Calculated distance to the site's neighbours, change in volume per atom and substitution energy of fluorine-doped crystals

This table lists 10 fluorine-doped crystals together with their distance to the site's neighbours, change in volume per atom and substitution energy, each computed with SevenNet-0 as implemented in SevenNet 0.13.0.

```json
[
  {"crystal": "Y2BiO2", "crystal structure": "I4/mmm", "defect": "F-doped, −0.75% biaxial strain in the (001) plane, cell of 25 atoms", "mean distance to neighbours (Å)": 2.351, "change in volume (%)": -1.586, "substitution energy (eV)": 0.32},
  {"crystal": "HfC", "crystal structure": "I4/mmm", "defect": "F-doped, +1% biaxial strain in the (001) plane, cell of 32 atoms", "mean distance to neighbours (Å)": 2.445, "change in volume (%)": -0.008, "substitution energy (eV)": -2.78},
  {"crystal": "TiN", "crystal structure": "rock salt", "defect": "F-doped, cell of 32 atoms", "mean distance to neighbours (Å)": 2.248, "change in volume (%)": 0.543, "substitution energy (eV)": -0.17},
  {"crystal": "LaCuO3", "crystal structure": "R-3c", "defect": "F-doped, cell of 40 atoms", "mean distance to neighbours (Å)": 2.108, "change in volume (%)": 0.817, "substitution energy (eV)": -1.71},
  {"crystal": "NbAlO4", "crystal structure": "Cmmm", "defect": "F-doped, cell of 24 atoms", "mean distance to neighbours (Å)": 2.212, "change in volume (%)": 0.887, "substitution energy (eV)": -0.61},
  {"crystal": "ZrHf2NbN4", "crystal structure": "Cmmm", "defect": "F-doped, cell of 32 atoms", "mean distance to neighbours (Å)": 2.464, "change in volume (%)": 1.294, "substitution energy (eV)": -0.13},
  {"crystal": "MgSiO3", "crystal structure": "R3c", "defect": "F-doped, cell of 40 atoms", "mean distance to neighbours (Å)": 2.093, "change in volume (%)": 1.635, "substitution energy (eV)": 1.18},
  {"crystal": "HfSnO4", "crystal structure": "Cmmm", "defect": "F-doped, cell of 24 atoms", "mean distance to neighbours (Å)": 2.278, "change in volume (%)": 2.445, "substitution energy (eV)": 0.45},
  {"crystal": "CsHSO4", "crystal structure": "P2_1/c", "defect": "F-doped, cell of 28 atoms", "mean distance to neighbours (Å)": 1.723, "change in volume (%)": 3.921, "substitution energy (eV)": 0.42},
  {"crystal": "SiGeO4", "crystal structure": "C222_1", "defect": "F-doped, cell of 24 atoms", "mean distance to neighbours (Å)": 2.100, "change in volume (%)": 6.990, "substitution energy (eV)": 0.93}
]
```

The highest substitution energy in the table belongs to F-doped MgSiO3 (1.18 eV), and the lowest to F-doped HfC (−2.78 eV). On the whole, the data show a positive tendency, with a larger change in volume per atom mostly found alongside a higher substitution energy. Comparing F-doped Y2BiO2 with F-doped LaCuO3 illustrates a departure from the trend. With a substitution energy of 0.32 eV against −1.71 eV, F-doped Y2BiO2 might be expected to follow the pattern, yet its change in volume per atom of −1.586 % is smaller than the 0.817 % found for F-doped LaCuO3. Another deviation concerns F-doped MgSiO3 and F-doped CsHSO4. Although the substitution energy of F-doped MgSiO3 is higher (1.18 eV versus 0.42 eV), its change in volume per atom is smaller (1.635 % versus 3.921 %). The 7 crystals that contain oxygen have a mean substitution energy of 0.14 eV, compared with −1.03 eV for the remainder. Defect energies are given for neutral defects, taking the pure elements as the reservoirs for exchanged atoms.